For 8 crystals of three elements, we worked out the elastic constant C44 and basal-plane lattice thermal conductivity at 300 K. The method was PBEsol, and the program was VASP. The table shows the values.

```
crystal            C44 (GPa)  basal-plane lattice thermal conductivity at 300 K (W/(m K))
GaAl3N4 (P-4m2)       171.39                                                        139.1
Al4AsP3 (P3m1)         34.37                                                         49.6
InBN2 (I-42d)         173.39                                                         29.6
Ga3SbP2 (I-4m2)        51.14                                                         24.5
Ga3In2Sb5 (I-4m2)      32.28                                                         11.8
CdTiO3 (R-3)           39.27                                                          5.9
CsZnAs (P-6m2)         13.69                                                          3.2
LiIO3 (P6_3)           23.50                                                          2.4
```

Crystals with a higher basal-plane lattice thermal conductivity at 300 K mostly have a higher elastic constant C44 as well. This is a trend, not a strict rule. The trend does not hold for Al4AsP3 and Ga3SbP2. Al4AsP3 has a basal-plane lattice thermal conductivity at 300 K of 49.6 W/(m K) and Ga3SbP2 one of 24.5 W/(m K). Still, the elastic constant C44 of Al4AsP3 is lower: 34.37 GPa against 51.14 GPa. The highest elastic constant C44 belongs to InBN2, with 173.39 GPa. The lowest elastic constant C44 belongs to CsZnAs, with 13.69 GPa.